# Crystals of space group P-3m1 that contain nitrogen and their calculated basal-plane thermal expansion coefficient at 300 K and transverse speed of sound

Let's start with the table. It holds the basal-plane thermal expansion coefficient at 300 K and transverse speed of sound of 8 crystals of space group P-3m1 that contain nitrogen, all computed with PBEsol in Quantum ESPRESSO.

```
crystal,basal-plane thermal expansion coefficient at 300 K (×10⁻⁶/K),transverse speed of sound (km/s)
GaIn2N3,15,3.4
SrZn2N2,11,3.7
ScIn2N3,9,3.9
AlIn2N3,11,4.0
Sc2GaN3,9,4.7
YSc2N3,9,5.4
Al2GaN3,8,6.0
Sc2AlN3,8,6.1
```

Of all the crystals here, Sc2AlN3 has the highest transverse speed of sound, at 6.1 km/s, and GaIn2N3 has the lowest, at 3.4 km/s. As a rough pattern, crystals with a larger basal-plane thermal expansion coefficient at 300 K tend to have a lower transverse speed of sound, though not every pair follows it. Not every pair fits. For AlIn2N3 the basal-plane thermal expansion coefficient at 300 K is 11 ×10⁻⁶/K and for ScIn2N3 it is 9 ×10⁻⁶/K, so AlIn2N3 is ahead there. Its transverse speed of sound, however, is higher: 4.0 km/s for AlIn2N3, 3.9 km/s for ScIn2N3. Averaged over the 3 crystals that contain indium, the transverse speed of sound is 3.8 km/s. Over the remaining crystals it is 5.2 km/s.